## Band gaps across crystals of space group C2/m that contain sulfur, computed values

This report covers 16 crystals of space group C2/m that contain sulfur. Their band gaps were obtained from PBEsol calculations carried out with VASP. We did not relax the structures with the same method. They had been relaxed with PBE before these calculations. The mean atomic mass in the table is not a result of the calculations but follows directly from the formula.

```
crystal    mean atomic mass (u)  band gap (eV)
LiPS3                     26.82          1.690
Sc2S3                     37.22          0.885
AlGaS3                    38.58          1.236
Cr3S4                     40.60          0.000
Ca4NbSbS8                 45.10          0.000
Ga4GeS8                   46.77          0.585
Ba2SO5                    48.34          3.360
Ca4NbBiS8                 51.33          0.000
CoMo2S4                   54.15          0.000
Rb2GeS3                   56.62          2.173
Na2LaLuS4                 61.01          2.334
Zr2PtSnS8                 62.73          0.503
CdSbS2Br                  75.64          1.447
RbAu3S2                  123.42          1.254
BiSbTe2S                 123.60          0.388
AgAu3S2                  127.15          0.169
```

The band gap of AlGaS3 (1.236 eV) is very close to that of RbAu3S2 (1.254 eV), while the mean atomic mass is clearly different: 38.58 u for AlGaS3 and 123.42 u for RbAu3S2. The mean atomic mass does not follow the band gap in any clear way across these crystals.